## The ionisation energy, electron affinity and minimum direct gap of films that contain silicon

The following table contains the ionisation energy, electron affinity and minimum direct gap of 8 films that contain silicon. None of the values are measured. They were obtained from calculations with PW91 in SIESTA. Before these calculations, the structures had been relaxed with PBE.

<table>
<tr><th>crystal</th><th>crystal structure</th><th>film</th><th>ionisation energy (eV)</th><th>electron affinity (eV)</th><th>minimum direct gap (eV)</th></tr>
<tr><td>Lu2Si2O7(110)</td><td>C2/m</td><td>15.9 Å</td><td>6.5</td><td>2.35</td><td>4.19</td></tr>
<tr><td>Si2GeC(11-20)</td><td>R3m</td><td>3.6 Å</td><td>4.9</td><td>4.04</td><td>1.02</td></tr>
<tr><td>SiGe2(100)</td><td>Pmn2_1</td><td>6.0 Å, H-capped</td><td>4.7</td><td>3.15</td><td>1.65</td></tr>
<tr><td>Ba6SiGeI4(010)</td><td>Fdd2</td><td>7.1 Å</td><td>2.0</td><td>1.20</td><td>0.81</td></tr>
<tr><td>Si5Ge(11-20)</td><td>P3m1</td><td>7.8 Å, H-capped</td><td>4.8</td><td>3.51</td><td>1.26</td></tr>
<tr><td>BaLi2Si(100)</td><td>Pmmn</td><td>4.7 Å</td><td>1.7</td><td>1.28</td><td>0.85</td></tr>
<tr><td>SiC3(11-20)</td><td>R3m</td><td>4.3 Å</td><td>4.6</td><td>4.09</td><td>0.48</td></tr>
<tr><td>SiGe(110)</td><td>zinc blende</td><td>4.0 Å, H-capped</td><td>5.1</td><td>2.79</td><td>2.26</td></tr>
</table>

Crystals with a larger minimum direct gap tend to have a higher ionisation energy as well, although the relation is not strict. Not every pair follows this rule. With 1.65 eV against 1.02 eV, SiGe2(100) has a larger minimum direct gap than Si2GeC(11-20), but its ionisation energy is lower: 4.7 eV compared with 4.9 eV. The largest minimum direct gap in the table belongs to Lu2Si2O7(110) (4.19 eV), while SiC3(11-20) has the smallest (0.48 eV).